The table below lists the maximum zone-centre phonon frequency without LO shift, volume per atom and minimum optical phonon frequency of 11 crystals of space group F-43m, all calculated with r2SCAN in GPAW 26.7.0.

| crystal | max. phonon at Γ, no LO shift (cm⁻¹) | volume per atom (Å³) | min. optical phonon at Γ (cm⁻¹) |
|---|---|---|---|
| Li2CuSn | 382 | 15.4 | 137 |
| Li2GaIr | 442 | 13.2 | 169 |
| Li2AlAg | 394 | 15.5 | 177 |
| Li2TlCd | 296 | 19.5 | 106 |
| LiCdAuSn | 251 | 19.2 | 84 |
| LiMgPdSn | 348 | 16.9 | 126 |
| Li2CdIr | 372 | 15.3 | 137 |
| Li2AlPd | 433 | 14.0 | 199 |
| CuAgPdBi | 122 | 18.1 | 82 |
| Cu2AgSb | 119 | 16.7 | 28 |
| Li2AgSn | 334 | 17.6 | 121 |

- The maximum zone-centre phonon frequency without LO shift and the volume per atom largely run against each other here: a higher maximum zone-centre phonon frequency without LO shift usually comes with a smaller volume per atom.
- Compare Li2TlCd and Cu2AgSb. Li2TlCd has the higher maximum zone-centre phonon frequency without LO shift, 296 cm⁻¹ against 119 cm⁻¹, yet the volume per atom of Li2TlCd, at 19.5 Å³, is larger than the 16.7 Å³ of Cu2AgSb.
- The tendency also fails for Li2AlAg compared with Li2CdIr. The maximum zone-centre phonon frequency without LO shift of Li2AlAg is higher (394 cm⁻¹ against 372 cm⁻¹), and yet its volume per atom is larger than that of Li2CdIr (15.5 Å³ against 15.3 Å³).